For 8 films that contain silicon, surface energy relative to the bulk and H2, electron affinity and ionisation energy were calculated with PBEsol, using Quantum ESPRESSO. The results are collected below.

| crystal | crystal structure | film | surface energy against bulk and H2 (J/m²) | electron affinity (eV) | ionisation energy (eV) |
|---|---|---|---|---|---|
| Si4GeSn(010) | Imm2 | 4.0 Å, H-capped | 0.220 | 3.271 | 4.7 |
| Si5Ge(11-20) | P3m1 | 5.8 Å, H-capped | 0.164 | 3.393 | 4.8 |
| Si2GeSn(11-20) | P3m1 | 8.1 Å, H-capped | 0.187 | 3.426 | 4.7 |
| Si3Ge2Sn(100) | Imm2 | 8.0 Å, H-capped | 0.225 | 3.591 | 4.4 |
| Si3Ge(100) | Fmm2 | 9.7 Å, H-capped | 0.215 | 3.725 | 4.6 |
| Si5C(100) | I-4m2 | 5.3 Å, H-capped | -0.242 | 3.903 | 4.1 |
| Si7Sn(010) | Cmm2 | 14.3 Å, H-capped | 0.382 | 4.009 | 4.3 |
| SiSn(10-11) | R-3m | 7.1 Å, H-capped | 0.305 | 4.165 | 4.3 |

SiSn(10-11) and Si4GeSn(010) mark the two ends of the range in electron affinity, with 4.165 eV and 3.271 eV. For most crystals, the higher the ionisation energy, the smaller the electron affinity. SiSn(10-11) and Si5C(100) go against this. SiSn(10-11) has the higher ionisation energy (4.3 eV against 4.1 eV), yet its electron affinity, 4.165 eV, is larger than that of Si5C(100), 3.903 eV. Splitting the table by whether the crystals contain germanium gives a mean electron affinity of 3.481 eV for those 5 and 4.026 eV for the others.